**Crystals of space group R3m that contain sulfur and their density and volume per atom**

For 15 crystals of space group R3m that contain sulfur we ran r2SCAN+D4 calculations in the unnamed plane-wave code. The table shows the resulting density and volume per atom. We list the mean atomic mass for reference. It is obtained from the formula alone. Some of these crystals exist only on paper, and calculations of this kind do not show whether they can be made.

| crystal | density (g/cm³) | mean atomic mass (u) | volume per atom (Å³) |
|---|---|---|---|
| Bi2TeSeS | 7.24 | 131.3 | 30.14 |
| Ga4CdBi4S | 6.89 | 125.9 | 30.34 |
| CdHgTeS | 6.53 | 118.2 | 30.06 |
| Ag4Bi4Se7S | 7.95 | 115.8 | 24.17 |
| In2TeS | 5.16 | 97.3 | 31.30 |
| Sb2TeSeS | 5.70 | 96.4 | 28.07 |
| CdHgS2 | 6.16 | 94.3 | 25.41 |
| In2SeS | 5.01 | 85.2 | 28.21 |
| AgSbSeS | 6.37 | 85.2 | 22.18 |
| InAgSeS | 6.62 | 83.4 | 20.94 |
| Cd5SeS4 | 4.96 | 76.9 | 25.75 |
| InS | 4.58 | 73.4 | 26.62 |
| Cu3AsSe3S | 5.46 | 66.8 | 20.31 |
| Cu3AsSeS3 | 4.89 | 55.1 | 18.70 |
| Zn5SeS4 | 4.44 | 53.4 | 19.95 |

In2TeS comes out on top in volume per atom, at 31.30 Å³, while Cu3AsSeS3 sits at the bottom with 18.70 Å³. If you compare pairs of crystals, the one with the larger volume per atom mostly also has the higher mean atomic mass. An example that breaks the pattern: In2SeS (volume per atom 28.21 Å³, mean atomic mass 85.2 u) and Ag4Bi4Se7S (volume per atom 24.17 Å³, mean atomic mass 115.8 u). Although the volume per atom of In2SeS is larger, its mean atomic mass is lower. Likewise, InS and AgSbSeS do not follow the pattern. Although the volume per atom of InS (26.62 Å³) is larger than that of AgSbSeS (22.18 Å³), the mean atomic mass of InS (73.4 u) is lower than that of AgSbSeS (85.2 u). Crystals that contain tellurium (4 of them) have a mean volume per atom of 29.89 Å³, whereas the other crystals average 23.87 Å³.